Here you will find calculated values of the band gap and ionisation energy for 14 films that contain aluminium. The calculations were done with LDA in CP2K. Structural relaxation was done beforehand with PBE, and the values here were calculated on those structures.

| crystal | crystal structure | film | band gap (eV) | ionisation energy (eV) |
|---|---|---|---|---|
| GaAlP2(11-20) | P3m1 | 11.7 Å | 1.421 | 5.706 |
| AlIn2AsP2(11-20) | P3m1 | 4.2 Å | 1.885 | 5.696 |
| Al4GaSb2As3(11-20) | R3m | 6.3 Å | 0.202 | 5.194 |
| NaAlAsI(110) | Fmmm | 8.8 Å | 0.594 | 4.501 |
| LaAl2BiO6(100) | I-42m | 10.7 Å | 2.346 | 6.414 |
| Al2O3(100) | Pbcn | 3.5 Å | 2.913 | 6.377 |
| AlGaS3(001) | C2/m | 6.9 Å | 1.667 | 6.656 |
| YAlN2(11-20) | R3m | 3.4 Å | 1.329 | 3.554 |
| Sc2AlN3(10-10) | P-3m1 | 13.4 Å | 0.793 | 4.255 |
| Sc3Al2N5(010) | Immm | 8.9 Å | 0.620 | 4.276 |
| Al5InN6(10-10) | P31m | 14.4 Å | 2.471 | 6.277 |
| ScAl3N4(010) | Cm | 4.8 Å | 1.925 | 5.039 |
| Al2GaIn2As5(11-20) | R3m | 8.4 Å | 1.116 | 5.199 |
| GaAlN2(100) | Pmn2_1 | 4.8 Å | 1.521 | 5.749 |

Of all crystals in the table, Al2O3(100) has the largest band gap (2.913 eV) and Al4GaSb2As3(11-20) the smallest (0.202 eV). In most cases, a crystal whose ionisation energy is higher also has a band gap that is larger, although there are exceptions. Compare Al4GaSb2As3(11-20) with YAlN2(11-20). Although Al4GaSb2As3(11-20) has the higher ionisation energy (5.194 eV, against 3.554 eV for YAlN2(11-20)), its band gap of 0.202 eV is smaller than the 1.329 eV of YAlN2(11-20). Averaged over the 4 crystals that contain arsenic, the band gap is 0.949 eV. For the remaining crystals the mean is 1.701 eV.